Here we compare 10 crystals that contain tin in terms of their density of states near the Fermi level and formation energy. The values were computed with PBE, using VASP. Unlike the other columns, the mean atomic mass is not calculated but read off from the formula.

```
crystal             DOS within 0.2 eV of the Fermi level (states/eV per atom)  formation energy (eV/atom)  mean atomic mass (u)
Ga2Pd3Sn2 (Cm)                                                          0.418                      -0.434                  99.4
LiSn (P2/m)                                                             0.288                      -0.336                  62.8
CdSnTe2 (R-3m)                                                          0.253                      -0.284                 121.6
LiMgSn (P6_3/mmc)                                                       0.384                      -0.238                  50.0
CoNiSn2 (Pnnm)                                                          0.614                      -0.134                  88.8
Ni2CuAuSn2 (P-3m1)                                                      0.333                      -0.069                 102.6
Mn3Sn (I4/mmm)                                                          0.604                       0.038                  70.9
InSn (CsCl type)                                                        0.549                       0.048                 116.8
Si3Ge3Sn2 (Cm)                                                          0.038                       0.104                  67.4
GeSnC2 (R3m)                                                            0.062                       0.709                  53.8
```

No clear connection between the mean atomic mass and the density of states near the Fermi level emerges from these data.